**Table of work function and mean nearest-neighbour distance for films with (10-10) faces**

The table below lists work function and mean nearest-neighbour distance for 11 films with (10-10) faces. These are calculated values, obtained with PBEsol using the unnamed plane-wave code.

| crystal | crystal structure | film | work function (eV) | mean nearest-neighbour distance (Å) |
|---|---|---|---|---|
| VMoN2(10-10) | P-3m1 | 9.6 Å | 4.4 | 2.0219 |
| ZrO(10-10) | P-62m | 16.7 Å | 3.6 | 2.1702 |
| Zr2HfN3(10-10) | – | 8 Å, Hf at the surface | 3.7 | 2.2144 |
| Mn2P(10-10) | P-62m | 20.8 Å | 4.4 | 2.2860 |
| TiReSi(10-10) | P-62m | 19.5 Å | 4.6 | 2.4842 |
| ZrMn2(10-10) | P6_3/mmc | 8.4 Å | 3.6 | 2.5456 |
| Zn5Au(10-10) | P-62m | 4.1 Å | 4.1 | 2.5600 |
| LuS(10-10) | NiAs type | 15.7 Å | 3.7 | 2.6622 |
| AuSn(10-10) | NiAs type | 11.3 Å | 4.3 | 2.7877 |
| Zr6ZnSb2(10-10) | P-62m | 6.6 Å | 3.8 | 2.7957 |
| Ti3Sn(10-10) | P6_3/mmc | 15.2 Å | 4.3 | 2.8386 |

For these crystals, knowing the mean nearest-neighbour distance does not help much in guessing the work function. Of all the entries, Ti3Sn(10-10) comes out with the largest mean nearest-neighbour distance (2.8386 Å) and VMoN2(10-10) with the smallest (2.0219 Å).